Computed density and volume per atom for a set of crystals of space group I4_1/amd

Calculations with PET-MAD-S 1.6, carried out in UPET, gave the density and volume per atom of 13 crystals of space group I4_1/amd shown in the table. The mean atomic mass was not calculated but followed directly from the formula of each crystal.

```json
[
  {"crystal": "VW", "mean atomic mass (u)": 117, "density (g/cm³)": 13.155, "volume per atom (Å³)": 14.819},
  {"crystal": "MgZnI4", "mean atomic mass (u)": 100, "density (g/cm³)": 4.852, "volume per atom (Å³)": 34.068},
  {"crystal": "InAgSe2", "mean atomic mass (u)": 95, "density (g/cm³)": 6.978, "volume per atom (Å³)": 22.643},
  {"crystal": "LaGe2", "mean atomic mass (u)": 95, "density (g/cm³)": 6.676, "volume per atom (Å³)": 23.559},
  {"crystal": "NbCu", "mean atomic mass (u)": 78, "density (g/cm³)": 8.621, "volume per atom (Å³)": 15.068},
  {"crystal": "NbAl", "mean atomic mass (u)": 60, "density (g/cm³)": 5.950, "volume per atom (Å³)": 16.728},
  {"crystal": "LiAg", "mean atomic mass (u)": 57, "density (g/cm³)": 5.775, "volume per atom (Å³)": 16.507},
  {"crystal": "SnO2", "mean atomic mass (u)": 50, "density (g/cm³)": 6.102, "volume per atom (Å³)": 13.671},
  {"crystal": "CuCl", "mean atomic mass (u)": 49, "density (g/cm³)": 3.948, "volume per atom (Å³)": 20.819},
  {"crystal": "HfTiO4", "mean atomic mass (u)": 48, "density (g/cm³)": 6.615, "volume per atom (Å³)": 12.147},
  {"crystal": "HfSiO4", "mean atomic mass (u)": 45, "density (g/cm³)": 6.944, "volume per atom (Å³)": 10.785},
  {"crystal": "GeO2", "mean atomic mass (u)": 35, "density (g/cm³)": 5.611, "volume per atom (Å³)": 10.322},
  {"crystal": "SiO2", "mean atomic mass (u)": 20, "density (g/cm³)": 3.910, "volume per atom (Å³)": 8.505}
]
```

Crystals with a larger volume per atom generally had a higher mean atomic mass, although the trend was not strict. An exception was CuCl, whose volume per atom of 20.819 Å³ exceeded the 14.819 Å³ of VW, while its mean atomic mass of 49 u was lower than the 117 u of VW. Although the volume per atom of VW (14.819 Å³) was close to that of NbCu (15.068 Å³), the mean atomic mass differed markedly, at 117 u against 78 u. The series SiO2 8.505 Å³, GeO2 10.322 Å³, SnO2 13.671 Å³ differed only in one element, taken from successive rows of the same group, and the volume per atom grew monotonically. Averaged over the 5 crystals that contain oxygen, the volume per atom was 11.086 Å³, whereas the average over the rest was 20.526 Å³.